Calculated mean nearest-neighbour distance and in-plane Young's modulus of sheets that contain tellurium

Calculated values of mean nearest-neighbour distance and in-plane Young's modulus are given for 8 sheets that contain tellurium. All calculations were carried out in GPAW 26.7.0 at the PBEsol level.

```
crystal        mean nearest-neighbour distance (Å)  in-plane Young's modulus (N/m)
Ga3In3TeSe2S3                                 2.51                            62.1
WTeSe                                         2.59                           111.5
Sc2TeSe2                                      2.68                            75.7
SbAsTe2S                                      2.78                            67.0
SbAsTe2Se                                     2.83                            59.4
InSbTe3                                       2.95                            50.9
Bi2TeSe2                                      2.96                            55.3
BiSbTe3                                       3.03                            55.4
```

A tendency is seen for the in-plane Young's modulus to be lower where the mean nearest-neighbour distance is larger. One deviation is found for Sc2TeSe2 and Ga3In3TeSe2S3. The mean nearest-neighbour distance is 2.68 Å for Sc2TeSe2 and 2.51 Å for Ga3In3TeSe2S3, while the in-plane Young's modulus is 75.7 N/m and 62.1 N/m, so the in-plane Young's modulus of Sc2TeSe2 is higher despite its larger mean nearest-neighbour distance.